Point defects in crystals that contain indium compared by change in volume per atom and distance to the site's neighbours

Each row of the table belongs to one of 7 point defects in crystals that contain indium and shows its change in volume per atom and distance to the site's neighbours, as VASP calculates them with MS2.

\begin{tabular}{lrrrr}
\hline
crystal & crystal structure & defect & change in volume (\%) & mean distance to neighbours (Å) \\
\hline
InAg6Sn & P4/mmm & Pb-doped, cell of 32 atoms & 1.0 & 2.992 \\
InRh & CsCl type & 25\% Ni & -1.5 & 2.750 \\
AlGa3In2N6 & P3m1 & 16.7\% Ge & 12.7 & 2.469 \\
Ga5InN6 & R3 & S-doped, cell of 24 atoms & 6.5 & 2.382 \\
InBAsP & P3m1 & Sn-doped, cell of 36 atoms & 0.6 & 2.370 \\
In2O3 & Ia-3 & Cd-doped, cell of 40 atoms & 0.5 & 2.262 \\
In2CS & P3m1 & 25\% Sn, +1\% biaxial strain in the (0001) plane & 1.5 & 2.211 \\
\hline
\end{tabular}

The smallest change in volume per atom belongs to InRh with 25% Ni (-1.5 %), the largest change in volume per atom to AlGa3In2N6 with 16.7% Ge (12.7 %). The data give no clear link between the change in volume per atom and the distance to the site's neighbours.